Listed below are the volume per atom and transverse speed of sound of 14 crystals of space group P4/mmm, as calculated using PBE and the CP2K code. The mean atomic mass listed in the table follows from the composition and requires no calculation.

| crystal | volume per atom (Å³) | transverse speed of sound (km/s) | mean atomic mass (u) |
|---|---|---|---|
| YScN2 | 13.265 | 5.1 | 40.5 |
| ZrTaC2 | 11.920 | 4.5 | 74.0 |
| ScInN2 | 12.401 | 4.2 | 46.9 |
| TaNbCN | 10.914 | 4.0 | 75.0 |
| ZrZn2Al | 16.893 | 3.3 | 62.2 |
| ZrSnPb2O6 | 14.551 | 3.1 | 72.0 |
| TiNbRu2 | 15.372 | 3.0 | 85.7 |
| HfRu2Ge | 15.617 | 2.4 | 113.3 |
| YAlIn2 | 23.338 | 2.2 | 86.4 |
| GaCd2Ni3 | 14.534 | 2.1 | 78.4 |
| SnPb3S4 | 27.076 | 2.1 | 108.6 |
| SnPbTe2 | 34.435 | 1.9 | 145.3 |
| Nb3W | 17.453 | 1.9 | 115.6 |
| AgPt | 16.556 | 1.7 | 151.5 |

Crystals with a higher transverse speed of sound tend to have a lower mean atomic mass. One departure from the trend involves HfRu2Ge and GaCd2Ni3: HfRu2Ge has the higher transverse speed of sound of the two (2.4 km/s versus 2.1 km/s) but the higher mean atomic mass (113.3 u versus 78.4 u). A further exception is found for ZrTaC2 and ZrZn2Al. Although ZrTaC2 has the higher transverse speed of sound (4.5 km/s against 3.3 km/s), its mean atomic mass is higher than that of ZrZn2Al (74.0 u against 62.2 u).